Listed below are the band gap, static permittivity and lattice parameter a of 7 crystals of space group P-43m that contain oxygen, as obtained from calculations at the PBE level with VASP 6.6.1. Unlike the other columns, the mean atomic mass is not a result of the calculations but is obtained from the formula of each crystal.

| crystal | band gap (eV) | static relative permittivity | a (Å) | mean atomic mass (u) |
|---|---|---|---|---|
| NaLi7O4 | 4.4 | 9 | 4.7823 | 11.30 |
| Mg3ZnO4 | 2.6 | 7 | 4.6085 | 25.29 |
| Zr3TiO8 | 3.4 | 33 | 5.1105 | 37.46 |
| Hf3TiO8 | 3.4 | 32 | 5.0693 | 59.28 |
| Hf3GeO8 | 4.3 | 21 | 5.0605 | 61.34 |
| ZrHf3O8 | 4.3 | 38 | 5.1082 | 62.89 |
| Hf3SnO8 | 3.8 | 36 | 5.1257 | 65.18 |

On the whole, a larger lattice parameter a is accompanied by a higher static permittivity. One departure from the trend concerns Zr3TiO8 and ZrHf3O8. With 5.1105 Å against 5.1082 Å, Zr3TiO8 has the larger lattice parameter a, but its static permittivity (33) is lower than that of ZrHf3O8 (38).